Using Quantum ESPRESSO with AM05, we obtained the density of states near the Fermi level, degree of spin polarisation near the Fermi level and net spin moment per atom of 7 crystals that contain vanadium, listed below. Before the calculations, the structures were relaxed using PBEsol. Unlike the other columns, the mean atomic mass follows from the composition.

```
crystal           DOS within 0.2 eV of the Fermi level (states/eV per atom)  mean atomic mass (u)  degree of spin polarisation (%)  net moment per atom (μB)
VCo2Si (Heusler)                                                       1.12                 49.22                                4                       0.6
VFeC (P3m1)                                                            1.04                 39.60                                2                       0.3
TiVCN (P3m1)                                                           0.91                 31.21                                6                       0.1
V3Sb2Se3 (P-62m)                                                       0.83                 79.16                               49                       0.4
V2TeSe (P-6m2)                                                         0.79                 77.11                               36                       1.0
VO2 (rutile)                                                           0.54                 27.65                               73                       0.3
VO2 (P4_2/mnm)                                                         0.51                 27.65                               80                       0.3
```

As a general tendency, the degree of spin polarisation near the Fermi level is lower in crystals whose density of states near the Fermi level is higher. Compare VCo2Si and VFeC: the density of states near the Fermi level is higher for VCo2Si (1.12 states/eV per atom against 1.04 states/eV per atom), while the degree of spin polarisation near the Fermi level of VCo2Si is higher (4 % against 2 %). VO2 (P4_2/mnm) shows the highest degree of spin polarisation near the Fermi level in the table, at 80 %, while VFeC shows the lowest, at 2 %.